# Crystals that contain cadmium compared by effective electron mass, effective hole mass and mean nearest-neighbour distance

Using PBEsol in GPAW, effective electron mass, effective hole mass and mean nearest-neighbour distance were calculated for 11 crystals that contain cadmium, and the table gives the results. Mean atomic masses are taken from the formula and are not results of the calculations.

```json
[
  {"crystal": "Cd4Te3Se (P-43m)", "electron mass (mₑ)": 0.05, "hole mass (mₑ)": 0.13, "mean atomic mass (u)": 113.9, "mean nearest-neighbour distance (Å)": 2.7121},
  {"crystal": "Cd4Se3S (P-43m)", "electron mass (mₑ)": 0.06, "hole mass (mₑ)": 0.16, "mean atomic mass (u)": 89.8, "mean nearest-neighbour distance (Å)": 2.5698},
  {"crystal": "Cd3SeS2 (P3m1)", "electron mass (mₑ)": 0.09, "hole mass (mₑ)": 0.27, "mean atomic mass (u)": 80.1, "mean nearest-neighbour distance (Å)": 2.5373},
  {"crystal": "In2CdSe4 (I-4)", "electron mass (mₑ)": 0.10, "hole mass (mₑ)": 0.22, "mean atomic mass (u)": 94.0, "mean nearest-neighbour distance (Å)": 2.6049},
  {"crystal": "BeCd2TeSe2 (P3m1)", "electron mass (mₑ)": 0.10, "hole mass (mₑ)": 0.23, "mean atomic mass (u)": 86.6, "mean nearest-neighbour distance (Å)": 2.4579},
  {"crystal": "ZnCdSeS (Pmm2)", "electron mass (mₑ)": 0.10, "hole mass (mₑ)": 0.23, "mean atomic mass (u)": 72.2, "mean nearest-neighbour distance (Å)": 2.4171},
  {"crystal": "CsCdBrCl2 (P4/mmm)", "electron mass (mₑ)": 0.21, "hole mass (mₑ)": 0.49, "mean atomic mass (u)": 79.2, "mean nearest-neighbour distance (Å)": 2.8466},
  {"crystal": "HfCd2GeO6 (R3)", "electron mass (mₑ)": 0.28, "hole mass (mₑ)": 2.20, "mean atomic mass (u)": 57.2, "mean nearest-neighbour distance (Å)": 1.9828},
  {"crystal": "Zr2CdHgS6 (R32)", "electron mass (mₑ)": 0.39, "hole mass (mₑ)": 0.83, "mean atomic mass (u)": 68.8, "mean nearest-neighbour distance (Å)": 2.4840},
  {"crystal": "CdSe4S (Pmn2_1)", "electron mass (mₑ)": 0.41, "hole mass (mₑ)": 0.54, "mean atomic mass (u)": 76.7, "mean nearest-neighbour distance (Å)": 2.3537},
  {"crystal": "CdP2 (Pna2_1)", "electron mass (mₑ)": 0.50, "hole mass (mₑ)": 0.54, "mean atomic mass (u)": 58.1, "mean nearest-neighbour distance (Å)": 2.2920}
]
```

The mean atomic mass and the mean nearest-neighbour distance tend to rise together: a crystal whose mean atomic mass is higher usually has a larger mean nearest-neighbour distance. Against the trend, the mean nearest-neighbour distance of Cd4Se3S (2.5698 Å) is smaller than that of CsCdBrCl2 (2.8466 Å), even though the mean atomic mass of Cd4Se3S is higher, 89.8 u against 79.2 u. With 2.8466 Å, CsCdBrCl2 has the largest mean nearest-neighbour distance in the table, while HfCd2GeO6 has the smallest, 1.9828 Å.

Whether every crystal here can actually be made is not shown by these calculations. Some are known only on paper.